### A survey of mean nearest-neighbour distance and surface energy in films with (001) faces

The table below lists the calculated mean nearest-neighbour distance and surface energy of 7 films with (001) faces. All values were obtained with MEAM in LAMMPS 22 Jul 2025.

| crystal | crystal structure | film | mean nearest-neighbour distance (Å) | surface energy (J/m²) |
|---|---|---|---|---|
| Co(001) | Fd-3m | 6.0 Å | 2.32 | 2.04 |
| MnFe2Co2(001) | C2/m | 13.6 Å | 2.41 | 2.18 |
| Cu4Pt(001) | Immm | 6.6 Å | 2.50 | 1.36 |
| Fe(001) | Fd-3m | 7.7 Å | 2.41 | 2.36 |
| Rh(001) | fcc | 5.7 Å | 2.69 | 2.91 |
| Pd(001) | fcc | 5.8 Å | 2.72 | 1.74 |
| Cr(001) | bcc | 10.0 Å | 2.48 | 2.36 |

No consistent connection between surface energy and mean nearest-neighbour distance can be read from these values. Of all the entries, Rh(001) shows the highest surface energy and Cu4Pt(001) the lowest: 2.91 J/m² against 1.36 J/m².